## Calculated electron affinity, band gap and ionisation energy, films that contain indium

Calculated values of electron affinity, band gap and ionisation energy for 7 films that contain indium are given below. All runs used optB86b-vdW in VASP. The calculations started from structures already relaxed with r2SCAN.

| crystal | crystal structure | film | electron affinity (eV) | band gap (eV) | ionisation energy (eV) |
|---|---|---|---|---|---|
| TaInO4(001) | P2/c | 10.3 Å | 4.1 | 2.752 | 6.9 |
| InAs(110) | zinc blende | 4.3 Å | 3.7 | 1.476 | 5.2 |
| AlInP2(100) | P-4m2 | 10.0 Å | 4.5 | 0.968 | 5.4 |
| In3SbAsP(010) | Cm | 8.9 Å | 4.1 | 0.888 | 5.0 |
| InAgSe2(110) | I-42d | 13.1 Å | 4.9 | 0.783 | 5.7 |
| InB3Sb2P2(11-20) | R3m | 9.3 Å | 4.5 | 0.383 | 4.9 |
| InBP2(11-20) | R3m | 5.4 Å | 4.2 | 0.161 | 4.4 |

A larger band gap tended to go with a higher ionisation energy in this table. One case ran the other way: InAs(110), with the larger band gap (1.476 eV against 0.783 eV for InAgSe2(110)), had an ionisation energy of 5.2 eV, lower than the 5.7 eV of InAgSe2(110).